**Crystals with the Heusler structure: lattice parameter a, minimum optical phonon frequency and Young's modulus**

Here are 15 crystals with the Heusler structure, each with its lattice parameter a, minimum optical phonon frequency and Young's modulus as calculated by PBEsol. The calculations were run in VASP.

```
crystal   a (Å)  min. optical phonon at Γ (cm⁻¹)  Young's modulus (GPa)
KLi2Sb   7.1284                            123.3                     40
LiAlCu2  5.8197                            135.7                    121
Cs2HgSe  8.4568                             37.8                     21
NbAlNi2  5.9235                            116.0                    156
CsNa2Bi  8.1241                             51.5                     22
Mg2AgAu  6.5251                             78.8                     88
TaGaCu2  6.0263                            151.5                     79
MnNi2Ge  5.7176                            138.2                     84
ZrCdAg2  6.6573                            112.2                    100
NbGaNi2  5.9074                            127.6                    123
LiAl2Ru  5.9793                            231.0                    168
YAg2Sn   6.9080                             94.4                     52
PaInRu2  6.6032                            100.0                     80
V2RuW    6.0187                            206.2                    327
TiTaRu2  6.1894                            167.4                    219
```

There is a general tendency in the table for a higher Young's modulus to go along with a higher minimum optical phonon frequency. Compare NbAlNi2 and TaGaCu2: the Young's modulus is higher for NbAlNi2 (156 GPa, against 79 GPa), while the minimum optical phonon frequency is lower (116.0 cm⁻¹, against 151.5 cm⁻¹). The Young's modulus ranges from 21 GPa for Cs2HgSe up to 327 GPa for V2RuW.